The distance to the site's neighbours, density of states near the Fermi level and change in volume per atom shown here were obtained from PBEsol calculations in VASP 6.6.1 for 12 point defects in crystals that contain carbon.

```
crystal     crystal structure                                             defect  mean distance to neighbours (Å)  DOS within 0.4 eV of the Fermi level (states/eV per atom)  change in volume (%)
TaNbC                    P3m1                                            11.1% V                            2.092                                                      0.391                -1.198
Zr5CN4                   R-3m                                             20% Hf                            2.275                                                      0.293                -0.857
Hf2HC                    R-3m                          N-doped, cell of 28 atoms                            2.220                                                      0.441                -0.794
CrWCN                    Pmm2                                            12.5% V                            2.097                                                      0.374                 0.419
MoSiC2                  P-4m2                                            6.25% B                            2.061                                                      0.608                 0.804
Ti2GaC               P6_3/mmc                                            12.5% B                            2.142                                                      0.410                 0.878
TaSiC2                   P3m1                                           11.1% Al                            2.044                                                      0.290                 0.933
Ti4TaAl2C3                R3m                         Cl-doped, cell of 40 atoms                            2.271                                                      0.376                 1.165
Si5Ge2C3                   Cm                         Al-doped, cell of 30 atoms                            2.066                                                      0.184                 1.374
Cr2AlC               P6_3/mmc                                              25% V                            1.993                                                      0.777                 2.091
Ti4C3                    C2/m  6.25% Pb, +3% biaxial strain in the (10-10) plane                            2.295                                                      0.526                 2.443
Zr4HfCN4                  R3m                                            8.33% P                            2.469                                                      0.299                 3.282
```

No clear relation between distance to the site's neighbours and change in volume per atom could be seen in this table. Zr4HfCN4 with 8.33% P had the largest change in volume per atom of all the crystals, 3.282 %, whereas the change in volume per atom of TaNbC with 11.1% V was the smallest, -1.198 %.